**Density and lattice parameter a for a set of crystals of space group Pca2_1**

Calculations with PET-MAD-S 1.6 in UPET were performed for 11 crystals of space group Pca2_1, and the resulting density and lattice parameter a are collected in the table below. The mean atomic mass in the table is not a result of the calculations but follows from the formula.

| crystal | density (g/cm³) | a (Å) | mean atomic mass (u) |
|---|---|---|---|
| WMoC | 12.995 | 6.041 | 97 |
| PtGeSe | 10.293 | 6.059 | 116 |
| ZnSnN2 | 6.479 | 5.845 | 53 |
| CdHgS2 | 6.074 | 7.254 | 94 |
| ZrO2 | 6.000 | 5.284 | 41 |
| InAlN2 | 5.564 | 5.695 | 42 |
| CuSeS | 5.487 | 5.947 | 58 |
| GaAlN2 | 4.754 | 5.444 | 31 |
| TiS2 | 3.568 | 6.037 | 37 |
| AlBN2 | 3.495 | 4.788 | 16 |
| BeSiN2 | 3.171 | 4.977 | 16 |

Of the crystals listed, WMoC has the highest density, at 12.995 g/cm³, and BeSiN2 the lowest, at 3.171 g/cm³. As a rule, the crystals with the higher mean atomic mass are also those with the higher density. This does not hold for CuSeS and ZrO2. The mean atomic mass of CuSeS is higher (58 u against 41 u), but its density is lower (5.487 g/cm³ against 6.000 g/cm³). The lower density of CuSeS compared with ZrO2 results from the room taken up by its atoms: the volume per atom is 17.61 Å³ for CuSeS against 11.37 Å³ for ZrO2. The mean atomic mass of CuSeS is in fact larger, but density is mass per volume, and the difference in volume is the greater effect. For the 5 crystals that contain nitrogen, the mean density is 4.693 g/cm³. For the remaining crystals it is 7.403 g/cm³.